**Maximum shift of a host atom, outward shift of the neighbours and defect formation energy of tellurium vacancies**

For 10 tellurium vacancies, the maximum shift of a host atom, outward shift of the neighbours and defect formation energy given here were calculated with MACE-MPA-0+D3(BJ), using MACE.

```
crystal      crystal structure                                             defect  max. shift of a host atom (Å)  mean outward shift of neighbours (Å)  defect formation energy (eV)
Ce2TeS2                  P-3m1                       Te vacancy, cell of 29 atoms                            0.3                                  0.26                         3.619
Mo2TeSe2S               P2_1/m                       Te vacancy, cell of 23 atoms                            0.1                                  0.00                         2.186
InBi4SbTe9                  P1         Te vacancy (site 4 of 9), cell of 29 atoms                            0.2                                 −0.01                         1.445
Bi3SbTe6                     –  Te vacancy (site 1 of 6), sheet, cell of 19 atoms                            0.2                                 −0.07                         1.181
W2TeSe2S                  P3m1                       Te vacancy, cell of 23 atoms                            0.2                                 −0.16                         1.318
Zn6Te2Se3S                P3m1         Te vacancy (site 2 of 2), cell of 35 atoms                            0.8                                 −0.22                         2.896
Ga3InTe2Se2               P3m1        Te vacancy (next to 3 Ga), cell of 31 atoms                            0.4                                 −0.43                         2.294
GaIn3Te2Se2               P3m1         Te vacancy (site 1 of 2), cell of 31 atoms                            0.5                                 −0.44                         1.569
Al2TeSe                      –                Te vacancy, sheet, cell of 35 atoms                            0.6                                 −0.46                         1.778
CdTe               zinc blende                       Te vacancy, cell of 31 atoms                            0.8                                 −0.75                         1.667
```

For most pairs of crystals in the table, the one with the larger outward shift of the neighbours has the smaller maximum shift of a host atom. The Te vacancy in Ce2TeS2 and the Te vacancy in InBi4SbTe9 illustrate that the relation is not strict: the Te vacancy in Ce2TeS2 has the larger outward shift of the neighbours of the two (0.26 Å against −0.01 Å), yet the larger maximum shift of a host atom (0.3 Å against 0.2 Å). All defects considered here are neutral. Their energies are given for exchange of atoms with the pure elements.